This table lists the mean nearest-neighbour distance and energy above the bulk of 11 single layers. All values were calculated with MACE-MPA-0+D3(BJ) in MACE.

| crystal | mean nearest-neighbour distance (Å) | energy above the bulk (J/m²) |
|---|---|---|
| Mg4I5Br3 | 2.789 | 0.191 |
| ZnSnSe2 | 2.559 | 0.401 |
| GeSeS | 2.470 | 0.470 |
| Sb2SeSI2 | 2.755 | 0.487 |
| WMoTeSe3 | 2.565 | 0.507 |
| W3MoSe2S6 | 2.427 | 0.512 |
| W2MoSe3S3 | 2.450 | 0.514 |
| Mo3Te2S4 | 2.477 | 0.524 |
| Ge3As2P | 2.404 | 0.562 |
| HfPtSe3S | 2.515 | 0.595 |
| Ge3Sb2O9 | 1.791 | 0.724 |

Across the table, a higher energy above the bulk tends to go with a smaller mean nearest-neighbour distance. Compare HfPtSe3S with W3MoSe2S6. Although HfPtSe3S has the higher energy above the bulk (0.595 J/m², against 0.512 J/m²), its mean nearest-neighbour distance of 2.515 Å is larger than the 2.427 Å of W3MoSe2S6. The mean energy above the bulk is 0.585 J/m² among the 3 crystals that contain germanium and 0.466 J/m² among the others. The energy above the bulk ranges from 0.191 J/m² for Mg4I5Br3 to 0.724 J/m² for Ge3Sb2O9.